### Computed maximum gap near the Fermi level and outward shift of the neighbours for a set of point defects in crystals that contain tin

The table below lists the maximum gap near the Fermi level and outward shift of the neighbours of 9 point defects in crystals that contain tin, calculated with PBEsol in Quantum ESPRESSO 7.5.

```
crystal	crystal structure	defect	max. gap near the Fermi level (eV)	mean outward shift of neighbours (Å)
Si2Ge3SnN8	Pm	Sn-on-Si antisite (site 1 of 2), cell of 28 atoms	2.05	0.209
Ge3Sn3N8	Pm	Sn-on-Ge antisite (site 3 of 3), cell of 28 atoms	0.69	0.141
BaSnO3	cubic perovskite	Sn vacancy, cell of 34 atoms	2.02	0.122
SnO2	rutile	Sn vacancy, cell of 23 atoms	1.13	0.085
Si5SnC6	P31m	C vacancy (site 2 of 3), cell of 35 atoms	1.25	0.010
GeSnO4	Pnc2	O vacancy (next to 1 Ge and 2 Sn), cell of 23 atoms	1.36	-0.068
SiGeSn2O8	Immm	Ge-on-Sn antisite, cell of 24 atoms	1.16	-0.089
Sr2HfSnO6	I4/m	O vacancy (4-fold site), cell of 29 atoms	2.58	-0.096
Sn3N4	P6_3/m	N vacancy (site 1 of 2), cell of 27 atoms	0.76	-0.130
```

No consistent tendency in the maximum gap near the Fermi level can be read from the outward shift of the neighbours for this set of crystals. The Sn-on-Si antisite in Si2Ge3SnN8 shows the largest outward shift of the neighbours in the set, 0.209 Å, while the smallest outward shift of the neighbours, -0.130 Å, is found for the N vacancy in Sn3N4.